We calculate the defect formation energy, outward shift of the neighbours and maximum shift of a host atom of 13 silicon vacancies in crystals that contain germanium with PBEsol, using the unnamed plane-wave code, and collect the results in the table below.

| crystal | crystal structure | defect | defect formation energy (eV) | mean outward shift of neighbours (Å) | max. shift of a host atom (Å) |
|---|---|---|---|---|---|
| SiGe3 | P-4m2 | Si vacancy, cell of 31 atoms | 2.689 | -0.35 | 0.37 |
| Si3Ge | P3m1 | Si vacancy (site 6 of 12), cell of 47 atoms | 3.252 | -0.30 | 0.63 |
| Si2Ge3Sn | P3m1 | Si vacancy (site 2 of 2), cell of 23 atoms | 2.130 | -0.25 | 0.48 |
| W4Si5Ge3 | Amm2 | Si vacancy (next to 1 Ge, 4 Si and 5 W), cell of 23 atoms | 2.707 | -0.04 | 0.19 |
| W2MoSi4Ge2 | Cm | Si vacancy (next to 2 Ge, 3 Si and 5 W), cell of 26 atoms | 2.804 | -0.03 | 0.14 |
| Ti2Si3Ge | C2 | Si vacancy (next to 2 Ge, 3 Si and 5 Ti), cell of 35 atoms | 2.493 | -0.03 | 0.11 |
| Ta2W3Si5Ge5 | Cm | Si vacancy (next to 3 Ge, 2 Si, 1 Ta and 4 W), cell of 44 atoms | 2.486 | -0.02 | 0.17 |
| Co3NiSi3Ge | R3 | Si vacancy, cell of 31 atoms | 1.440 | -0.01 | 0.14 |
| Mo3Si5Ge | Fmm2 | Si vacancy (next to 3 Ge, 5 Mo and 2 Si), cell of 26 atoms | 2.936 | -0.01 | 0.17 |
| PdPt5Si5Ge | P4mm | Si vacancy (site 3 of 5), cell of 47 atoms | 0.872 | 0.09 | 0.12 |
| Ge2SiN4 | Cc | Si vacancy, cell of 27 atoms | 10.402 | 0.12 | 0.23 |
| Y2SiGeO7 | Cm | Si vacancy, cell of 54 atoms | 16.018 | 0.14 | 0.59 |
| Si4GeC2 | R3m | Si vacancy (site 7 of 8), cell of 41 atoms | 1.414 | 0.41 | 1.67 |

For these crystals, knowing the outward shift of the neighbours tells us little about the defect formation energy. The defects are neutral, and their energies refer to atoms exchanged with the pure elements.